# Calculated electron affinity and minimum direct gap of films that contain aluminium

For 6 films that contain aluminium, the electron affinity and minimum direct gap were calculated with optB86b-vdW, using VASP 6.6.1, and are listed below. All calculations start from structures relaxed earlier with r2SCAN.

```
crystal          crystal structure    film  electron affinity (eV)  minimum direct gap (eV)
GaAlN2(11-20)                  R3m   9.4 Å                     3.8                      2.1
AlGaPN(11-20)                 P3m1   5.2 Å                     4.4                      1.3
AlN(10-10)                wurtzite  13.6 Å                     3.1                      2.8
Al2BAsP2(100)                I-4m2   7.3 Å                     4.9                      0.8
AlInP2(100)                  P-4m2  10.0 Å                     4.5                      1.4
AlGa2As3(11-20)               P3m1  10.0 Å                     4.4                      1.2
```

AlN(10-10) shows the largest minimum direct gap in the table, 2.8 eV. The smallest minimum direct gap, 0.8 eV, belongs to Al2BAsP2(100). Crystals with a larger minimum direct gap tend to have a smaller electron affinity. AlInP2(100) and AlGa2As3(11-20) depart from this tendency. The minimum direct gap of AlInP2(100) is larger (1.4 eV against 1.2 eV), but its electron affinity is larger (4.5 eV against 4.4 eV). The mean minimum direct gap is 2.1 eV among the 3 crystals that contain nitrogen and 1.1 eV among the others.